The table lists the calculated elastic constant C33, mean nearest-neighbour distance and elastic constant C11 of 12 crystals that contain tantalum, obtained with PET-OMat-S in UPET.

| crystal | structure | C33 (GPa) | mean nearest-neighbour distance (Å) | C11 (GPa) |
|---|---|---|---|---|
| TiTaAl2 | I4/mmm | 196.02 | 2.8364 | 180 |
| TaNbGa6 | P4/mmm | 246.46 | 2.7071 | 218 |
| TaAl10Re | P312 | 244.19 | 2.7485 | 222 |
| Ti2Ta2NiRu5 | P4mm | 381.83 | 2.6467 | 321 |
| Ta2V2Si4As3P | I4mm | 313.36 | 2.5554 | 339 |
| Ti3Ta3Si2C4 | P3m1 | 368.91 | 2.2449 | 353 |
| Ta3C2 | P6_3/mmc | 413.33 | 2.1757 | 376 |
| Ta2Nb3N5 | R-3m | 300.31 | 2.2012 | 376 |
| ZrTa2N3 | P-3m1 | 330.43 | 2.2179 | 400 |
| TaMo3N4 | R-3m | 333.24 | 2.1739 | 403 |
| ZrTaCN | P4/mmm | 518.67 | 2.2590 | 490 |
| Ta2NbMo2C5 | I4/mmm | 589.50 | 2.2010 | 537 |

Of all entries, TiTaAl2 has the largest mean nearest-neighbour distance and TaMo3N4 the smallest mean nearest-neighbour distance, with 2.8364 Å and 2.1739 Å. As a tendency, a lower elastic constant C11 is found together with a larger mean nearest-neighbour distance. Compared with Ta3C2, ZrTaCN has the larger mean nearest-neighbour distance (2.2590 Å against 2.1757 Å), yet its elastic constant C11 is higher, at 490 GPa against 376 GPa.